### Computed shear modulus, mean nearest-neighbour distance and elastic constant C12 of crystals of four elements

Below are 11 crystals of four elements. Their shear modulus, mean nearest-neighbour distance and elastic constant C12 come from GFN1-xTB calculations carried out in tblite 0.8.0.

| crystal | structure | shear modulus (GPa) | mean nearest-neighbour distance (Å) | C12 (GPa) |
|---|---|---|---|---|
| GaB3As2N2 | P3m1 | 37.9 | 1.857 | 197.5 |
| HfTi3C3N | R3m | 126.4 | 2.118 | 148.1 |
| B3SbAs2N2 | P3m1 | 36.0 | 1.764 | 145.1 |
| Si4GePbN8 | F-43m | 133.9 | 1.942 | 113.9 |
| ZnPb3Te3Se | P4/mmm | 37.7 | 2.995 | 103.7 |
| Al2InAsP4 | P3m1 | 18.8 | 2.416 | 82.9 |
| Al3Ga3SbP5 | P3m1 | 30.7 | 2.418 | 56.8 |
| Al3GaIn2P6 | P3m1 | 31.8 | 2.429 | 50.1 |
| Ga3InAsP3 | P3m1 | 34.7 | 2.446 | 47.6 |
| Ga2InAsP2 | I-4m2 | 32.3 | 2.453 | 36.6 |
| AlGa3TlAs5 | R3m | 22.6 | 2.496 | 34.6 |

The elastic constant C12 and the mean nearest-neighbour distance tend to move in opposite directions: a higher elastic constant C12 usually means a smaller mean nearest-neighbour distance. The tendency does not hold for ZnPb3Te3Se and Al3GaIn2P6. Although ZnPb3Te3Se has the higher elastic constant C12, 103.7 GPa compared with 50.1 GPa, its mean nearest-neighbour distance of 2.995 Å is larger than the 2.429 Å of Al3GaIn2P6. Of the crystals listed, 4 contain nitrogen. Their mean elastic constant C12 is 151.2 GPa, compared with 58.9 GPa for the others.